The table lists the effective electron mass and band gap of 12 crystals that contain oxygen, which I calculated with r2SCAN in GPAW 26.7.0. Unlike the other columns, the mean atomic mass follows directly from the formula.

```
crystal	mean atomic mass (u)	electron mass (mₑ)	band gap (eV)
Zn3CdO4 (I-42m)	47	0.13	0.693
In2O3 (Fdd2)	56	0.18	1.194
SiGe2SnO8 (C2/c)	35	0.29	2.672
KAs4IO6 (P6/mmm)	47	0.37	2.992
AgPO3 (R-3)	37	0.42	1.630
CaSO4 (Cmcm)	23	0.52	6.970
AlInCu2O4 (C2/m)	42	0.54	1.263
BaSrHfTiO6 (F-43m)	55	0.69	2.921
Ba2HfTiO6 (Fm-3m)	60	0.69	2.849
SnSiO4 (Imm2)	35	0.71	3.577
KLaZrSnO6 (I-4)	48	0.84	4.483
YScSi2O7 (C2)	27	1.94	5.323
```

At the top of the range in effective electron mass is YScSi2O7 with 1.94 mₑ, at the bottom Zn3CdO4 with 0.13 mₑ. Most crystals with a larger effective electron mass also have a larger band gap. One exception is AlInCu2O4: its effective electron mass is larger than that of KAs4IO6 (0.54 mₑ against 0.37 mₑ), yet its band gap is smaller (1.263 eV against 2.992 eV). I also see the tendency broken for SnSiO4 against CaSO4. With 0.71 mₑ, SnSiO4 has a larger effective electron mass than CaSO4 (0.52 mₑ), while its band gap (3.577 eV) is smaller than that of CaSO4 (6.970 eV). For the 3 crystals that contain silicon, the effective electron mass averages 0.98 mₑ, while the others average 0.49 mₑ.